### Crystals that contain niobium: calculated mean nearest-neighbour distances

Listed below are 7 crystals that contain niobium together with their mean nearest-neighbour distances. These values were obtained from r2SCAN+D3(BJ) calculations in VASP 6.6.1. It should be kept in mind that the mean atomic mass follows from the composition and was not calculated.

\begin{tabular}{lrrr}
\hline
crystal & structure & mean nearest-neighbour distance (Å) & mean atomic mass (u) \\
\hline
NbGaF8 & Cmmm & 1.856 & 31.46 \\
Nb2Mo2Se3S5 & P3m1 & 2.478 & 64.58 \\
NbReSe2S2 & P-6m2 & 2.489 & 83.53 \\
Nb4Se3S5 & P3m1 & 2.512 & 64.07 \\
TaNb3Se8 & R3m & 2.580 & 90.95 \\
Ta3NbSe8 & Imm2 & 2.588 & 105.63 \\
ZrHfTaNbSe8 & Pm & 2.615 & 97.94 \\
\hline
\end{tabular}

The largest mean nearest-neighbour distance in the table belongs to ZrHfTaNbSe8 (2.615 Å). The smallest belongs to NbGaF8 (1.856 Å). The data indicate that mean nearest-neighbour distance and mean atomic mass tend to increase together. A larger mean nearest-neighbour distance is mostly accompanied by a higher mean atomic mass. The tendency is not followed by Nb4Se3S5 and Nb2Mo2Se3S5. Here Nb4Se3S5 has the larger mean nearest-neighbour distance, 2.512 Å compared with 2.478 Å, while its mean atomic mass of 64.07 u is lower than the value of 64.58 u for Nb2Mo2Se3S5.